The values in the table are not measured but calculated: volume per atom and density for 8 crystals that contain germanium, obtained with PBEsol in GPAW 26.7.0. Unlike the other columns, the mean atomic mass comes straight from the formula and not from the calculations.

| crystal | structure | volume per atom (Å³) | density (g/cm³) | mean atomic mass (u) |
|---|---|---|---|---|
| MgAl2Ge2 | P-3m1 | 19.8 | 3.753 | 45 |
| ScGe | Cmcm | 18.6 | 5.249 | 59 |
| Fe3Ge | Fm-3m | 11.3 | 8.823 | 60 |
| Fe3Ge | Cu3Au type | 11.6 | 8.573 | 60 |
| Fe2Ge | P6/mmm | 12.4 | 8.221 | 61 |
| Cu3Ge | P-6m2 | 12.9 | 8.485 | 66 |
| GeSe2 | I-42d | 28.1 | 4.540 | 77 |
| GeI2 | CdI2 type | 35.0 | 5.161 | 109 |

On the whole, the volume per atom decreases as the density increases. Check GeI2 and MgAl2Ge2 for yourself. GeI2 has the higher density (5.161 g/cm³, against 3.753 g/cm³ for MgAl2Ge2), yet its volume per atom (35.0 Å³) is larger than that of MgAl2Ge2 (19.8 Å³). The mean atomic mass of GeI2 is 109 u, compared with 45 u for MgAl2Ge2. This difference is large enough to outweigh the larger volume per atom of GeI2, and it explains why GeI2 is the denser crystal. Of the crystals in the table, GeI2 has the largest volume per atom, 35.0 Å³, and Fe3Ge (Fm-3m) the smallest, 11.3 Å³. The 3 crystals that contain iron have a mean volume per atom of 11.8 Å³. The others have a mean of 22.9 Å³.